Calculated density of states near the Fermi level and Fermi velocity of crystals that contain phosphorus

We calculated the density of states near the Fermi level and Fermi velocity of 14 crystals that contain phosphorus. The method was PBEsol, and the program was VASP 6.6.1. The results are in the table. The mean atomic mass came from the formula alone, not from the calculations.

```
crystal,structure,DOS within 0.2 eV of the Fermi level (states/eV per atom),mean atomic mass (u),mean Fermi velocity (×10⁵ m/s)
ZnRuP2,R3m,0.7,57.1,3.874
CrNiP2,P-3m1,0.5,43.2,2.813
MgCuPI,Pmm2,0.5,61.4,3.427
BiP,zinc blende,0.5,120.0,5.631
SrZrPI,R3m,0.5,84.2,1.967
SnP,WC type,0.4,74.8,10.427
Ta2BP,R-3m,0.4,100.9,4.510
ScGaP2,R-3m,0.3,44.2,5.122
Zn2PI,R-3m,0.2,72.2,5.708
SrPI,I4mm,0.2,81.8,2.586
CdPbP2,R3m,0.2,95.4,4.005
SrPBr,I4mm,0.2,66.2,2.650
ZnPbSbP,Pmm2,0.2,106.3,4.629
Hg2PCl,R3m,0.2,116.9,3.829
```

Of all the crystals, SnP reached the highest Fermi velocity: 10.427 ×10⁵ m/s. SrZrPI had the lowest Fermi velocity: 1.967 ×10⁵ m/s. Mean atomic mass and Fermi velocity showed no clear relation in this table. Among the crystals that contain strontium, 3 in all, the Fermi velocity averaged 2.401 ×10⁵ m/s. The remaining crystals averaged 4.907 ×10⁵ m/s.

Whether each crystal can be made was not settled by these calculations. Some are paper crystals only.